# Crystals with the half-Heusler structure and their calculated lattice parameter a, transverse speed of sound and effective hole mass

This entry collects the lattice parameter a, transverse speed of sound and effective hole mass of 9 crystals with the half-Heusler structure. The values are results of PBEsol calculations performed with VASP.

```
crystal  a (Å)  transverse speed of sound (km/s)  hole mass (mₑ)
TaInPt   6.192                              2.27           0.242
HfRhAs   6.005                              2.37           0.256
HfIrSb   6.262                              2.40           0.298
ScNiAs   5.760                              3.46           0.307
TiRhAs   5.824                              2.81           0.590
TaRuAs   5.910                              2.48           0.623
TaRuP    5.795                              2.58           0.625
TaIrSn   6.166                              2.40           0.690
ZrCoAs   5.769                              3.38           1.198
```

The transverse speed of sound ranges from 2.27 km/s for TaInPt to 3.46 km/s for ScNiAs. In general, a higher transverse speed of sound is accompanied by a smaller lattice parameter a, though the relation is not strict. Compare HfIrSb and HfRhAs: the transverse speed of sound is higher for HfIrSb (2.40 km/s against 2.37 km/s), whereas the lattice parameter a of HfIrSb is larger (6.262 Å against 6.005 Å). This does not follow the tendency. The mean transverse speed of sound is 2.90 km/s for the 5 crystals that contain arsenic, as against 2.41 km/s for the rest of the table.